In this experiment 8 crystals that contain germanium were calculated with PBEsol in SIESTA, and their mean nearest-neighbour distance, Fermi velocity, formation energy and density of states near the Fermi level are set out below.

| crystal | structure | mean nearest-neighbour distance (Å) | mean Fermi velocity (×10⁵ m/s) | formation energy (eV/atom) | DOS within 0.2 eV of the Fermi level (states/eV per atom) |
|---|---|---|---|---|---|
| LiCu2Ge | Heusler | 2.52 | 10.9 | -0.1897 | 0.2 |
| Li2AuGe | F-43m | 2.67 | 10.0 | -0.5110 | 0.3 |
| HgGeTeS | P4/mmm | 2.84 | 5.9 | -0.2118 | 0.3 |
| SiGe | NiAs type | 2.62 | 11.1 | 0.2864 | 0.4 |
| GeC | rock salt | 2.19 | 7.3 | 1.1995 | 0.4 |
| GeSnPbC | P3m1 | 2.38 | 6.9 | 0.7717 | 0.5 |
| RuGe2 | I4/mmm | 2.66 | 3.7 | -0.0127 | 1.0 |
| RuWGe2 | Heusler | 2.66 | 3.5 | 0.1813 | 1.1 |

The mean nearest-neighbour distance ranges from 2.19 Å for GeC to 2.84 Å for HgGeTeS. The formation energy and the mean nearest-neighbour distance broadly run against each other: crystals whose formation energy is higher mostly have a smaller mean nearest-neighbour distance. The tendency fails for RuWGe2 relative to LiCu2Ge: the formation energy is higher for RuWGe2 (0.1813 eV/atom, as against -0.1897 eV/atom), whereas the mean nearest-neighbour distance is larger (2.66 Å, as against 2.52 Å).